This memo reports the effective electron mass and band gap of 12 crystals that contain strontium. All values were calculated with PBE using VASP.

\begin{tabular}{lrrr}
\hline
crystal & structure & electron mass (mₑ) & band gap (eV) \\
\hline
SrMgCl4 & P4/mmm & 0.417 & 3.112 \\
SrAgHSe & P4/nmm & 0.194 & 1.148 \\
Sr2ZrHfO6 & C2/m & 0.621 & 3.747 \\
Ba2SrSn3O9 & Cmmm & 0.147 & 0.614 \\
SrCaZr2O6 & Amm2 & 0.954 & 3.537 \\
BaSrCaMgSi2O8 & P3m1 & 0.415 & 4.745 \\
Sr2HfPbO6 & I4/m & 0.395 & 2.149 \\
Sr2Br2O & Cmmm & 0.333 & 3.210 \\
Ba2SrO3 & P-3m1 & 0.505 & 2.426 \\
BaSr3Sn4O12 & P-42m & 0.280 & 1.370 \\
SrZr2PbO6 & I4mm & 0.456 & 3.348 \\
Ba2SrZr2SnO9 & P3m1 & 0.825 & 3.876 \\
\hline
\end{tabular}

The effective electron mass ranges from 0.147 mₑ for Ba2SrSn3O9 to 0.954 mₑ for SrCaZr2O6. A tendency is apparent: where the band gap is larger, the effective electron mass is usually larger as well. This does not hold for BaSrCaMgSi2O8 and SrCaZr2O6. The band gap is 4.745 eV for BaSrCaMgSi2O8 and 3.537 eV for SrCaZr2O6, whereas the effective electron mass is 0.415 mₑ for BaSrCaMgSi2O8 and 0.954 mₑ for SrCaZr2O6, so that the effective electron mass of BaSrCaMgSi2O8 is smaller. A mean effective electron mass of 0.714 mₑ is obtained for the 4 crystals that contain zirconium, against 0.336 mₑ for all others. The calculations say nothing about whether these crystals can be made, and some of them have so far existed only on paper.